## Volume per atom and density in crystals of space group Pmn2_1

Here we compare 11 crystals of space group Pmn2_1. We calculate their volume per atom and density with PET-MAD-S 1.6, using UPET. The formula gives the mean atomic mass directly, independent of the calculations.

| crystal | volume per atom (Å³) | density (g/cm³) | mean atomic mass (u) |
|---|---|---|---|
| RbNaLi2O2 | 15.554 | 2.7 | 25.7 |
| CaMgF4 | 11.075 | 3.5 | 23.4 |
| AlHO2 | 7.066 | 3.5 | 15.0 |
| MgAl2InSi2 | 18.695 | 3.7 | 41.5 |
| GaHO2 | 7.893 | 5.4 | 25.7 |
| ZnCdTe2 | 31.692 | 5.7 | 108.2 |
| CdHgS2 | 25.769 | 6.1 | 94.3 |
| TiNbB2 | 11.054 | 6.1 | 40.6 |
| InHO2 | 9.994 | 6.1 | 37.0 |
| Li2AlAuN2 | 11.773 | 6.2 | 44.3 |
| ScTaB2 | 11.974 | 8.6 | 61.9 |

The volume per atom is largest for ZnCdTe2 and smallest for AlHO2: 31.692 Å³ against 7.066 Å³. Where the volume per atom is larger, the mean atomic mass tends to be higher too. The tendency fails for RbNaLi2O2 against TiNbB2: the volume per atom of RbNaLi2O2 is larger (15.554 Å³ versus 11.054 Å³), and still its mean atomic mass is lower (25.7 u versus 40.6 u). If we take the 3 crystals that contain hydrogen, their volume per atom averages 8.318 Å³. The rest average 17.198 Å³.